## Crystals that contain cadmium, Debye temperature and bulk modulus

The table below holds the Debye temperature and bulk modulus for 7 crystals that contain cadmium. All values are computed with PBEsol in GPAW.

| crystal | elastic Debye temperature (K) | bulk modulus (GPa) |
|---|---|---|
| ZnCdHg2Te4 (I-42m) | 155.72 | 43.36 |
| CdHg2Te2S (P3m1) | 148.62 | 45.64 |
| ZnCdSn2Sb4 (I-4) | 198.55 | 45.92 |
| Cd2HgTeS2 (P3m1) | 171.39 | 52.59 |
| Zn2Cd2Se3S (Pm) | 229.13 | 58.58 |
| CdPbSe2 (R-3m) | 202.21 | 63.08 |
| CdGeCS (Pmm2) | 354.11 | 98.97 |

I find the highest Debye temperature for CdGeCS (354.11 K) and the lowest Debye temperature for CdHg2Te2S (148.62 K). On the whole, a higher Debye temperature goes with a higher bulk modulus in this table. ZnCdHg2Te4 has a higher Debye temperature than CdHg2Te2S (155.72 K against 148.62 K), yet its bulk modulus is lower (43.36 GPa against 45.64 GPa).